Calculated work function, surface energy and density of states near the Fermi level of films with (100) faces

This table collects calculated work function, surface energy and density of states near the Fermi level for 12 films with (100) faces. The calculations were carried out in GPAW 26.7.0 with r2SCAN.

```
crystal,crystal structure,film,work function (eV),surface energy (J/m²),DOS within 0.2 eV of the Fermi level (states/eV per atom)
Al6CuRu2(100),C2/m,4.2 Å,3.61,1.609,0.4
CoPtSiGe(100),Pmn2_1,8.7 Å,4.82,1.908,0.5
Cd2TeSe(100),P4/nmm,6.2 Å,4.92,0.555,0.3
GaSb(100),I-4m2,10.9 Å,4.53,0.318,0.3
NiSi(100),Pmmn,7.4 Å,4.97,1.643,0.4
PtGe(100),Pnma,11.5 Å,4.92,1.433,0.3
TiPtSi2(100),Pmn2_1,4.0 Å,4.64,1.194,0.5
TiW(100),Cmmm,9.4 Å,3.80,2.810,1.3
Hf2SiC(100),Imm2,7.7 Å,3.81,1.816,0.7
TiMoSi2(100),Pmn2_1,3.9 Å,4.40,2.033,0.7
In(100),I4/mmm,11.5 Å,3.97,0.479,0.5
NbAl3(100),I4/mmm,7.6 Å,4.36,2.188,0.5
```

Looking at the surface energy, the two ends of the range are TiW(100) at 2.810 J/m² and GaSb(100) at 0.318 J/m². In most cases a higher surface energy goes with a higher density of states near the Fermi level. One exception concerns Al6CuRu2(100) and In(100). The surface energy is higher for Al6CuRu2(100) (1.609 J/m²) than for In(100) (0.479 J/m²), while the density of states near the Fermi level of Al6CuRu2(100), at 0.4 states/eV per atom, is lower than that of In(100), at 0.5 states/eV per atom. If the table is split into the 3 crystals that contain titanium and the remainder, the mean surface energy is 2.012 J/m² for the first group and 1.328 J/m² for the second.